In the table that follows, 6 sheets that contain tungsten are listed together with their effective hole mass and effective electron mass. These values were not measured but calculated, with LDA in PySCF 2.15.1. The atomic positions and cells had been relaxed with r2SCAN+D3(BJ) before the present calculations were made.

```
crystal	form	hole mass (mₑ)	electron mass (mₑ)
WSeS	single layer	0.371	0.28
WTeSe	single layer	0.446	0.30
WMoSe4	single layer	0.495	0.41
W2SeS3	2 layers	0.920	0.27
WMoSe2S2	2 layers	1.231	0.44
WMoTe2S2	3 layers	1.906	0.45
```

The effective electron mass ranged from 0.27 mₑ for W2SeS3 to 0.45 mₑ for WMoTe2S2. In most cases, a crystal with a larger effective electron mass than another also had a larger effective hole mass.

This did not hold for WTeSe and W2SeS3. The effective electron mass of WTeSe was larger (0.30 mₑ against 0.27 mₑ), while its effective hole mass was smaller (0.446 mₑ against 0.920 mₑ). Crystals that contain molybdenum, of which there were 3, had a mean effective electron mass of 0.43 mₑ, compared with 0.28 mₑ for all others.